## Table of density, formation energy and mean nearest-neighbour distance for crystals that contain ruthenium

We ran PBEsol calculations in VASP on 9 crystals that contain ruthenium, and the table shows the resulting density, formation energy and mean nearest-neighbour distance.

```
crystal              density (g/cm³)  formation energy (eV/atom)  mean nearest-neighbour distance (Å)
RuSi2 (P4/mmm)                   6.1                     -0.4863                               2.3740
Al3NiCuRu (Amm2)                 6.5                     -0.3652                               2.4551
CoPtRu2Si8 (R3m)                 6.5                     -0.4440                               2.3721
Al6CoPtRu4 (P4/mmm)              8.7                     -0.7164                               2.5458
HfNiRuSi2 (Cccm)                 9.2                     -0.7862                               2.3928
CoNiRu (Imm2)                   10.8                      0.1027                               2.4788
Ta2Co3NiRu2 (C2/m)              13.1                     -0.2233                               2.6111
Ru6WMo (P-6m2)                  13.3                     -0.0607                               2.6684
Co3Ir4Ru (P2)                   17.1                      0.0572                               2.5936
```

The highest density in the table belongs to Co3Ir4Ru (17.1 g/cm³), and the lowest to RuSi2 (6.1 g/cm³). The density and the mean nearest-neighbour distance broadly move together here, with a higher density typically paired with a larger mean nearest-neighbour distance. The tendency does not hold for CoPtRu2Si8 and RuSi2. Although the density of CoPtRu2Si8 is higher (6.5 g/cm³ against 6.1 g/cm³), its mean nearest-neighbour distance is smaller than that of RuSi2 (2.3721 Å against 2.3740 Å). For the 3 crystals that contain silicon, the density averages 7.3 g/cm³, whereas the other crystals come to 11.6 g/cm³ on average.